Here we compare 12 point defects in crystals that contain oxygen by their distance to the site's neighbours and maximum gap near the Fermi level. Every value comes from a PBEsol calculation in VASP.

| crystal | crystal structure | defect | mean distance to neighbours (Å) | max. gap near the Fermi level (eV) |
|---|---|---|---|---|
| Rh2O3 | R-3c | 16.7% N | 1.9806 | 0.367 |
| MgO | rock salt | 3.7% Ga | 2.1794 | 3.528 |
| HfO2 | Pca2_1 | 12.5% N | 2.1474 | 2.657 |
| CuCrO2 | C2/m | Sc-doped, cell of 32 atoms | 2.0831 | 1.163 |
| Si2SnO6 | C2 | Sb-doped, cell of 36 atoms | 1.9855 | 1.695 |
| ZnCoO3 | R-3 | Mg-doped, cell of 40 atoms | 2.0119 | 0.543 |
| Ba3Zr2O7 | I4/mmm | 7.14% Cl | 2.5200 | 3.233 |
| K2TaNbO6 | Fm-3m | Ba-doped, cell of 40 atoms | 2.8071 | 1.901 |
| SiGeO4 | P-42_1m | Sb-doped, cell of 24 atoms | 2.0465 | 1.723 |
| Mg3Zn5O8 | P3m1 | Ga-doped, cell of 48 atoms | 1.8955 | 0.871 |
| YNbO4 | P2/c | Ca-doped, cell of 24 atoms | 2.4102 | 3.514 |
| AlGaO3 | Cm | 8.33% N | 1.9075 | 2.175 |

Crystals with a larger maximum gap near the Fermi level mostly have a larger distance to the site's neighbours as well. With a maximum gap near the Fermi level of 2.175 eV, AlGaO3 with 8.33% N outranks Sc-doped CuCrO2 at 1.163 eV. Its distance to the site's neighbours, however, comes out smaller: 1.9075 Å for AlGaO3 with 8.33% N against 2.0831 Å for Sc-doped CuCrO2. No crystal here has a distance to the site's neighbours above that of Ba-doped K2TaNbO6, 2.8071 Å, and none falls below that of Ga-doped Mg3Zn5O8, 1.8955 Å.